Here I collect 11 crystals that contain nitrogen together with their effective electron mass and volume per atom. All values come from my own GFN1-xTB calculations in tblite 0.8.0.

| crystal | structure | electron mass (mₑ) | volume per atom (Å³) |
|---|---|---|---|
| HfSi5N8 | I-4 | 4.35 | 11.034 |
| GaB4N5 | R3m | 2.86 | 6.978 |
| Si4GeSnN8 | R3m | 0.48 | 9.492 |
| B8AsP3N4 | R3m | 0.61 | 9.184 |
| Si2CN4 | Aea2 | 1.60 | 14.319 |
| Si5SnN8 | F-43m | 0.42 | 9.438 |
| GaB3P2N2 | Imm2 | 1.22 | 14.020 |
| AlB5P3N3 | C2 | 0.73 | 14.815 |
| GaB3PN3 | Pmm2 | 0.73 | 12.004 |
| Si2PbN4 | I-42d | 0.56 | 12.535 |
| Si4GePbN8 | F-43m | 0.37 | 10.136 |

If we sort the table by volume per atom, GaB4N5 comes at one end with 6.978 Å³ and AlB5P3N3 at the other with 14.815 Å³. In this set, the effective electron mass and the volume per atom appear to vary independently of each other.

I should add that calculations of this kind cannot show whether every crystal here can be made. Some exist only on paper.